# Films that contain zirconium: electron affinity, minimum direct gap and ionisation energy

The table lists the electron affinity, minimum direct gap and ionisation energy of 8 films that contain zirconium, calculated with LDA in CP2K.

```
crystal,crystal structure,film,electron affinity (eV),minimum direct gap (eV),ionisation energy (eV)
ZrSiO4(001),–,"8 Å, O at the surface",3.713,4.1,7.721
ZrTiO4(010),Pc,14.8 Å,4.919,2.7,7.556
Cs2ZrF6(10-10),P-3m1,5.4 Å,0.794,6.6,7.347
Zr3Si3S4O8(001),–,"8 Å, S at the surface",4.843,1.6,6.098
ZrO2(100),P4_2/nmc,10.8 Å,2.707,3.4,6.066
ZrSO(001),P2_13,8.5 Å,3.137,2.1,5.048
Zr3Si3Se4O8(001),–,"8 Å, Se at the surface",4.522,0.7,4.856
ZrNiSn(110),half-Heusler,4.3 Å,4.126,0.4,4.388
```

The highest ionisation energy belongs to ZrSiO4(001) (7.721 eV) and the lowest to ZrNiSn(110) (4.388 eV). There is a general tendency for the minimum direct gap to increase with the ionisation energy. Compare ZrSiO4(001) with Cs2ZrF6(10-10): the ionisation energy is 7.721 eV and 7.347 eV respectively, so ZrSiO4(001) has the higher ionisation energy, yet its minimum direct gap is smaller (4.1 eV against 6.6 eV).